Band gap and mean nearest-neighbour distance for films with (110) faces

The table below gives calculated band gap and mean nearest-neighbour distance for 14 films with (110) faces, obtained with r2SCAN as implemented in VASP.

```
crystal,crystal structure,film,band gap (eV),mean nearest-neighbour distance (Å)
Ta2NbIr(110),Heusler,6.8 Å,0.000,2.7216
NaLi(110),–,"10 Å, Na at the surface",0.000,2.9651
HfTiNbC3(110),I4mm,6.7 Å,0.000,2.1648
Sn(110),fcc,8.4 Å,0.000,3.1226
CaCdAu2(110),Heusler,7.3 Å,0.000,2.9325
NbAlCo2(110),P4/mmm,7.8 Å,0.000,2.4786
NbMo(110),CsCl type,9.0 Å,0.000,2.7241
ZnSnAs2(110),I-42d,10.3 Å,0.562,2.4905
HgS(110),zinc blende,10.4 Å,0.759,2.5168
GaAs(110),zinc blende,14.3 Å,1.054,2.4399
ZnO(110),zinc blende,6.4 Å,1.713,1.9038
Cd3SeS2(110),Cmc2_1,6.3 Å,2.349,2.5109
TiO2(110),rutile,6.5 Å,2.801,1.8533
SiGeO4(110),I4_1md,8.6 Å,3.758,1.7617
```

Crystals with a larger band gap generally have a smaller mean nearest-neighbour distance, although the pattern is not without exceptions. One counter-example is HgS(110), whose band gap of 0.759 eV is larger than the 0.000 eV of HfTiNbC3(110). Even so, its mean nearest-neighbour distance is larger, at 2.5168 Å compared with 2.1648 Å. At 3.1226 Å, the mean nearest-neighbour distance of Sn(110) is the largest in the table, whereas that of SiGeO4(110), at 1.7617 Å, is the smallest.